# Calculated band gaps of crystals of space group I-4 that contain phosphorus

The 10 crystals of space group I-4 that contain phosphorus in the table below are compared by their band gaps, which were computed with CP2K 2026.2 at the PBE level. For the structures, I used geometries that had been relaxed earlier with PBEsol. While the other values come from the calculations, the mean atomic mass is fixed by the formula of each crystal.

| crystal | band gap (eV) | mean atomic mass (u) |
|---|---|---|
| TlAgSn2P4 | 0.0 | 84 |
| InCuSn2P4 | 0.3 | 67 |
| AlCuSn2P4 | 0.7 | 56 |
| AlGa4P5 | 1.6 | 46 |
| HfSi4GeP8 | 0.0 | 44 |
| LiCoPO4 | 1.3 | 23 |
| LiMnPO4 | 2.7 | 22 |
| Al4AsP3O16 | 4.9 | 22 |
| LiCrPO4 | 1.0 | 22 |
| BPO4 | 7.4 | 18 |

A mean band gap of 3.5 eV is found for the 5 crystals that contain oxygen, against 0.5 eV for all the others. The band gap and the mean atomic mass appear to be inversely linked, since a larger band gap generally comes with a lower mean atomic mass in this set. An example that breaks the trend is AlCuSn2P4, whose band gap of 0.7 eV is larger than the 0.0 eV of HfSi4GeP8, but whose mean atomic mass of 56 u is higher than the 44 u of HfSi4GeP8. This type of calculation does not reveal whether each of these crystals can be made, and some of them have only been proposed on paper.